This table gives the effective electron mass and minimum direct gap of 15 sheets that contain tin. Every value was computed with rev-vdW-DF2 using VASP.

| crystal | form | electron mass (mₑ) | minimum direct gap (eV) |
|---|---|---|---|
| Sn2BiSb3Te8 | 2 layers | 0.10 | 0.38 |
| ZnSnS2 | single layer | 0.56 | 1.86 |
| Ge5Sn3Se4S4 | 2 layers | 0.26 | 0.52 |
| ZnSnTe2 | single layer | 0.33 | 1.12 |
| SnSeS | single layer | 0.35 | 1.30 |
| GeSnS2 | 4 layers | 0.64 | 0.67 |
| GeSn2Se3S3 | 2 layers | 0.34 | 0.38 |
| SnPS3 | 2 layers | 0.73 | 1.73 |
| V2Sn3O8 | 2 layers | 2.59 | 2.10 |
| HgSnSe2 | single layer | 0.13 | 0.36 |
| NbSn2BiO6 | single layer | 5.12 | 2.86 |
| SnPb3O4 | single layer | 0.49 | 2.33 |
| SnSb2Te4 | 2 layers | 0.09 | 0.35 |
| GeSnS3 | single layer | 0.83 | 1.87 |
| PtSnSe4 | 3 layers | 0.43 | 0.57 |

Sorting by minimum direct gap shows a tendency: the larger the minimum direct gap, the larger the effective electron mass, with some departures. For SnPb3O4 (minimum direct gap 2.33 eV, effective electron mass 0.49 mₑ) and SnPS3 (minimum direct gap 1.73 eV, effective electron mass 0.73 mₑ), the tendency fails: the larger minimum direct gap belongs to SnPb3O4, yet its effective electron mass is smaller. Mean effective electron mass: 2.73 mₑ for the 3 crystals that contain oxygen, 0.40 mₑ for the others. At 5.12 mₑ, the effective electron mass of NbSn2BiO6 is the largest listed. SnSb2Te4 sits at the other end with 0.09 mₑ.